## Volume per atom and density of crystals that contain nickel

I ran 13 crystals that contain nickel through UPET at the PET-OMat-S level. The table gives their volume per atom and density. I didn't calculate the mean atomic mass. It's taken from the formula of each crystal.

```
crystal        structure  volume per atom (Å³)  density (g/cm³)  mean atomic mass (u)
Mn2Al2CoNiSi2      P-4m2                11.237             6.24                 42.20
Al3Ni2Rh          P4/mmm                12.559             6.64                 50.21
ScNi6Te2C2            Pm                15.038             6.79                 61.49
Al2NiRu             Cmmm                12.800             6.93                 53.43
CoNi2WO6              R3                10.797             7.02                 45.62
TiNiGe              Pnma                13.996             7.09                 59.73
MnFeCoNi            Pmmn                11.475             8.26                 57.10
MnCoNi6           P4/mmm                11.073             8.74                 58.25
Mn2NiCu              R3m                11.023             8.74                 58.03
FeCo2Ni2Ru            Pm                11.505             9.43                 65.36
Ni2Pt2SiGe3         I4mm                14.566            10.74                 94.19
NiAuPdGe            P3m1                15.430            11.70                108.68
Ni3Cu3Ir2           P2/m                12.364            12.61                 93.89
```

Mean atomic mass and density tend to go together. Where the mean atomic mass is higher, the density is usually higher too. The trend breaks for ScNi6Te2C2 and MnFeCoNi. Their mean atomic masses are 61.49 u and 57.10 u, their densities 6.79 g/cm³ and 8.26 g/cm³. So ScNi6Te2C2 has the higher mean atomic mass but a lower density.

ScNi6Te2C2 is less dense than MnFeCoNi even though its atoms are heavier. The reason is that they take up more room: 15.038 Å³ per atom against 11.475 Å³. I split the table. The 3 crystals that contain aluminium average 6.60 g/cm³ in density. The remaining ones average 9.11 g/cm³. The highest density in the table belongs to Ni3Cu3Ir2 (12.61 g/cm³). The lowest belongs to Mn2Al2CoNiSi2 (6.24 g/cm³).